## Point defects in crystals that contain yttrium compared by maximum gap near the Fermi level and maximum atomic spin moment

Here 10 point defects in crystals that contain yttrium are set side by side by their maximum gap near the Fermi level and maximum atomic spin moment. Every value was computed with HSE06 using VASP 6.6.1. The structures themselves were not optimized in this step but had already been relaxed with PBEsol.

```
crystal,crystal structure,defect,max. gap near the Fermi level (eV),max. spin moment of an atom (μB)
LaYAl2O6,R32,"Hf-doped, cell of 40 atoms",5.42,0.6
YGa3N4,P3m1,6.25% Ge,0.21,0.4
YScTa2O8,P2,"Sc-on-Ta antisite (site 2 of 2), cell of 24 atoms",4.26,0.7
YScNb2O8,P2,"Nb interstitial, cell of 25 atoms",2.48,0.3
Y3Sc4N7,C2/m,"Mn-doped, cell of 42 atoms",0.25,3.8
La3YO6,Pm,16.7% F,4.17,0.2
YAl7N8,Cmmm,12.5% C,3.15,0.3
YScGa4N6,Cm,12.5% Zn,3.23,0.2
Na3CaYSe4,P-43m,"Pb-doped, cell of 36 atoms",2.68,0.1
Y2TaNbO8,C2,"Ba-doped, cell of 24 atoms",4.19,0.3
```

In this set of crystals, the maximum atomic spin moment does not appear to depend in any clear way on the maximum gap near the Fermi level.